### Crystals of four elements: mean nearest-neighbour distance, formation energy and Fermi velocity

Calculated mean nearest-neighbour distance, formation energy and Fermi velocity for 13 crystals of four elements are given in the table. The calculations used LAK as implemented in VASP.

```
crystal          mean nearest-neighbour distance (Å)  formation energy (eV/atom)  mean Fermi velocity (×10⁵ m/s)
ZrHfCN (R3m)                                    2.31                       -1.50                            8.73
TaNbCN (P4/mmm)                                 2.24                       -0.73                            8.66
TaNbCN (R3m)                                    2.20                       -0.83                            7.98
HfTaCN (R3m)                                    2.24                       -1.20                            7.70
ZrTaCN (R3m)                                    2.25                       -1.18                            7.34
TaWCN (R3m)                                     2.15                       -0.34                            6.92
ZrNbCN (R3m)                                    2.28                       -1.13                            6.31
TaMoCN (R3m)                                    2.15                       -0.50                            5.73
TiVCN (P4/mmm)                                  2.11                       -1.12                            4.70
TaVCN (R3m)                                     2.13                       -0.83                            4.59
AlWCN (P3m1)                                    1.97                       -0.30                            4.10
VWCO (R3m)                                      2.11                       -0.75                            3.98
VWPC (R3m)                                      2.20                       -0.24                            3.67
```

The Fermi velocity ranges from 3.67 ×10⁵ m/s for VWPC to 8.73 ×10⁵ m/s for ZrHfCN. Crystals with a higher Fermi velocity tend to have a larger mean nearest-neighbour distance as well, although the trend is not strict.

This does not hold for TaNbCN (R3m) and ZrNbCN. Although the Fermi velocity of TaNbCN (R3m) is higher (7.98 ×10⁵ m/s compared with 6.31 ×10⁵ m/s), its mean nearest-neighbour distance is smaller (2.20 Å compared with 2.28 Å). TiVCN and VWPC form a further exception: TiVCN has the higher Fermi velocity (4.70 ×10⁵ m/s against 3.67 ×10⁵ m/s), yet its mean nearest-neighbour distance of 2.11 Å is smaller than the 2.20 Å of VWPC. Averaged over the 4 crystals that contain vanadium, the Fermi velocity is 4.24 ×10⁵ m/s. For the rest of the table the mean is 7.05 ×10⁵ m/s.